**Calculated minimum direct gaps, crystals that contain beryllium**

For 10 crystals that contain beryllium I ran LDA calculations in FLEUR. The table gives the resulting minimum direct gaps. I relaxed all crystal structures with PBEsol before these calculations. The mean atomic mass is not computed. I derived it from the formula.

| crystal | mean atomic mass (u) | minimum direct gap (eV) |
|---|---|---|
| MgBe3Te4 (P-43m) | 70.2 | 2.0 |
| BeTe (zinc blende) | 68.3 | 3.6 |
| BeS (zinc blende) | 20.5 | 5.5 |
| Zn3BeTe4 (P3m1) | 89.4 | 1.4 |
| BeO (wurtzite) | 12.5 | 7.6 |
| BaBeTe2 (R-3m) | 100.4 | 0.9 |
| BeSe (zinc blende) | 44.0 | 4.2 |
| BeCd3Se2S2 (P3m1) | 71.0 | 0.7 |
| LiBeP (P4/nmm) | 15.6 | 1.5 |
| LiBeAs (P4/nmm) | 30.3 | 1.3 |

BeO has the largest minimum direct gap in the table, 7.6 eV. BeCd3Se2S2 has the smallest, 0.7 eV. A higher mean atomic mass tends to go with a smaller minimum direct gap, though not in every case. One exception: MgBe3Te4 has a higher mean atomic mass than LiBeAs, 70.2 u against 30.3 u, but its minimum direct gap is larger, 2.0 eV against 1.3 eV. I see one more departure in BeSe and LiBeP. Although BeSe has the higher mean atomic mass at 44.0 u (LiBeP: 15.6 u), the minimum direct gap of BeSe is larger, at 4.2 eV compared with 1.5 eV for LiBeP. Along the group series BeS 5.5 eV, BeSe 4.2 eV, BeTe 3.6 eV, the minimum direct gap falls without a break.